**Films with (11-20) faces: ionisation energy, electron affinity and minimum direct gap**

The 6 films with (11-20) faces in the table are listed with their ionisation energy, electron affinity and minimum direct gap. These were obtained from calculations with PBEsol in VASP.

| crystal | crystal structure | film | ionisation energy (eV) | electron affinity (eV) | minimum direct gap (eV) |
|---|---|---|---|---|---|
| InN(11-20) | wurtzite | 10.6 Å | 5.37 | 5.02 | 0.43 |
| K4PdPt(11-20) | R-3m | 8.0 Å | 3.09 | 2.32 | 0.77 |
| GaInAsN(11-20) | P3m1 | 5.6 Å | 5.15 | 4.69 | 0.78 |
| Ge(11-20) | P6_3/mmc | 8.0 Å, H-capped | 4.64 | 3.27 | 1.61 |
| Si3Ge(11-20) | P3m1 | 7.7 Å, H-capped | 4.82 | 3.24 | 1.99 |
| Li2Ag2BrCl3(11-20) | R3m | 3.8 Å | 6.43 | 3.38 | 3.05 |

- In most cases, a crystal whose electron affinity is larger also has a higher ionisation energy.
- InN(11-20) and Li2Ag2BrCl3(11-20) run against this tendency. InN(11-20) has the larger electron affinity, 5.02 eV against 3.38 eV, but its ionisation energy, 5.37 eV, is lower than the 6.43 eV of Li2Ag2BrCl3(11-20).
- Highest value of ionisation energy: Li2Ag2BrCl3(11-20), 6.43 eV. Lowest value: K4PdPt(11-20), 3.09 eV.